Calculated mean nearest-neighbour distance and density are tabulated for 8 crystals of space group Cmc2_1 that contain selenium. Calculations were done with PET-MAD-S 1.6 in UPET 0.3.1.

| crystal | mean nearest-neighbour distance (Å) | density (g/cm³) |
|---|---|---|
| PdPt2Se3 | 2.47 | 10.3 |
| Ba2YScSe5 | 2.84 | 5.0 |
| BaMo2Se2O11 | 1.79 | 4.5 |
| Cs2Se3 | 2.87 | 4.3 |
| CsKSe3 | 2.82 | 3.9 |
| Na2Se3 | 2.66 | 3.8 |
| Mg3Se2S | 2.50 | 2.9 |
| K2SeS2 | 2.65 | 2.6 |

In this table, the mean nearest-neighbour distance does not follow the density in any clear way. At 10.3 g/cm³, the density of PdPt2Se3 is the highest in the table. The lowest is that of K2SeS2, at 2.6 g/cm³.